## Calculated lattice parameter a and lattice parameter b of crystals of space group Pnma that contain silicon

Below are lattice parameter a and lattice parameter b of 9 crystals of space group Pnma that contain silicon, all computed with PBE in SIESTA 5.4.2.

| crystal | a (Å) | b (Å) |
|---|---|---|
| CoSi | 5.35 | 2.91 |
| IrSi | 5.60 | 3.25 |
| VCoSi | 5.96 | 3.56 |
| PtSi | 5.68 | 3.63 |
| CoWSi | 6.06 | 3.63 |
| TiCoSi | 6.12 | 3.71 |
| HfPtSi | 6.59 | 3.92 |
| ZrPtSi | 6.65 | 3.93 |
| CaMgSi | 7.47 | 4.45 |

The largest lattice parameter a belongs to CaMgSi (7.47 Å), the smallest to CoSi (5.35 Å). By and large, the crystals with the larger lattice parameter b are also those with the larger lattice parameter a. PtSi and VCoSi break the pattern. The lattice parameter b of PtSi is larger (3.63 Å against 3.56 Å), but its lattice parameter a is smaller (5.68 Å against 5.96 Å).